## A table of crystals of space group I4/mcm with their minimum direct gap, formation energy, volume per atom and density

The table lists 6 crystals of space group I4/mcm with their minimum direct gap, formation energy, volume per atom and density, calculated with AM05 in SIESTA.

```
crystal	minimum direct gap (eV)	formation energy (eV/atom)	volume per atom (Å³)	density (g/cm³)
ZnSnO3	0.6	-1.2404	11.9	6.451
KInTe2	1.1	-0.7353	34.9	4.860
SrSnO3	1.5	-2.3186	13.5	6.245
SnPbO3	1.8	-1.4210	13.8	8.994
CaSnO3	2.0	-2.2599	12.8	5.353
LaAlO3	3.6	-3.3504	10.9	6.535
```

- Crystals with a larger minimum direct gap mostly have a lower formation energy.
- For KInTe2 and ZnSnO3, the minimum direct gap is 1.1 eV and 0.6 eV, and the formation energy is -0.7353 eV/atom and -1.2404 eV/atom. Here the crystal with the larger minimum direct gap has the higher formation energy, against the tendency.
- Among these crystals, ZnSnO3 has the smallest minimum direct gap, 0.6 eV, while that of LaAlO3 is largest, 3.6 eV.